# Table of band gap, mean nearest-neighbour distance and effective electron mass: crystals of four elements

We calculated the band gap, mean nearest-neighbour distance and effective electron mass of 10 crystals of four elements with LDA in CP2K and give the results in the table. With LDA, calculated band gaps tend to come out smaller than measured values.

| crystal | structure | band gap (eV) | mean nearest-neighbour distance (Å) | electron mass (mₑ) |
|---|---|---|---|---|
| Mg3Cd3Te5Se | Cm | 1.3 | 2.7210 | 0.11 |
| MgZn2Cd3Te6 | P31m | 1.1 | 2.6870 | 0.09 |
| MgZnCd2S4 | R3m | 1.4 | 2.4056 | 0.15 |
| MgAg2SiSe4 | I-42m | 0.6 | 2.3977 | 0.10 |
| AlGa2InS6 | Cm | 1.4 | 2.3065 | 0.18 |
| KNaZrN2 | P-4m2 | 1.7 | 2.3018 | 0.57 |
| Sc2AlIn2N5 | R3m | 1.7 | 2.1921 | 0.57 |
| Ti2BrN2Cl | Pmm2 | 0.5 | 2.1464 | 0.26 |
| MgZn2SnO4 | Cm | 0.9 | 1.9935 | 0.22 |
| SiGeSnN4 | I2_12_12_1 | 2.1 | 1.7880 | 0.29 |

With a mean nearest-neighbour distance of 2.3065 Å for AlGa2InS6 and 2.3018 Å for KNaZrN2, the two are close in mean nearest-neighbour distance. Their effective electron masses, 0.18 mₑ and 0.57 mₑ, are not. As a tendency, the crystals with the larger mean nearest-neighbour distances are those with the smaller effective electron masses, with some exceptions. One case against the tendency: KNaZrN2 has a mean nearest-neighbour distance of 2.3018 Å and MgZn2SnO4 one of 1.9935 Å, but the effective electron mass of KNaZrN2 (0.57 mₑ) is larger than that of MgZn2SnO4 (0.22 mₑ). The 4 crystals that contain nitrogen have a mean effective electron mass of 0.42 mₑ, the others one of 0.14 mₑ.